# Table of computed formation energy, mean nearest-neighbour distance and maximum zone-centre phonon frequency without LO shift for crystals of three elements

For 20 crystals of three elements, the formation energy, mean nearest-neighbour distance and maximum zone-centre phonon frequency without LO shift given here were obtained from calculations with MACE-MPA-0+D3(BJ), performed in MACE.

| crystal | formation energy (eV/atom) | mean nearest-neighbour distance (Å) | max. phonon at Γ, no LO shift (cm⁻¹) |
|---|---|---|---|
| ZrHfO4 (P2_1/c) | −3.64 | 2.0924 | 752.4 |
| ScGaO3 (P3m1) | −2.81 | 1.9335 | 678.4 |
| PbTiO3 (P4mm) | −2.51 | 2.0101 | 713.0 |
| ScGa3O6 (R3) | −2.47 | 1.9501 | 655.1 |
| SnSiO4 (C222_1) | −2.24 | 1.6935 | 978.9 |
| Hf4SeS7 (P3m1) | −1.66 | 2.5435 | 329.1 |
| ZnSnO2 (P4/nmm) | −1.35 | 2.0722 | 530.6 |
| YAlN2 (P-4m2) | −1.32 | 2.0247 | 584.6 |
| ZnCdCl4 (C2/m) | −1.28 | 2.5127 | 244.4 |
| ZrPtS4 (P3m1) | −1.02 | 2.4729 | 338.6 |
| HfSn3S8 (C2/m) | −0.82 | 2.5623 | 333.5 |
| Al2SeS (P-6m2) | −0.77 | 2.3811 | 436.9 |
| In2SeS (P-3m1) | −0.55 | 2.5965 | 274.8 |
| In8Se7S (Cm) | −0.51 | 2.6362 | 263.9 |
| Cd4HgSe5 (Cm) | −0.50 | 2.6598 | 178.2 |
| BSbN2 (R3) | −0.40 | 1.6011 | 1071.2 |
| Al3SbAs2 (Pm) | −0.29 | 2.4769 | 352.5 |
| Ga5InAs6 (P3m1) | −0.28 | 2.4756 | 259.1 |
| ZnSnTe2 (R3m) | −0.21 | 2.6922 | 189.5 |
| In2PN (P-4m2) | 0.00 | 2.2839 | 429.0 |

The largest mean nearest-neighbour distance in the table belongs to ZnSnTe2, with 2.6922 Å. The smallest mean nearest-neighbour distance is that of BSbN2, with 1.6011 Å. The table shows a tendency for the mean nearest-neighbour distance to decrease as the maximum zone-centre phonon frequency without LO shift increases, such that crystals with a higher maximum zone-centre phonon frequency without LO shift mostly have a smaller mean nearest-neighbour distance. A counterexample is provided by HfSn3S8 and Ga5InAs6. With a maximum zone-centre phonon frequency without LO shift of 333.5 cm⁻¹, HfSn3S8 exceeds the 259.1 cm⁻¹ of Ga5InAs6 in this respect, yet its mean nearest-neighbour distance is larger: 2.5623 Å, as opposed to 2.4756 Å for Ga5InAs6.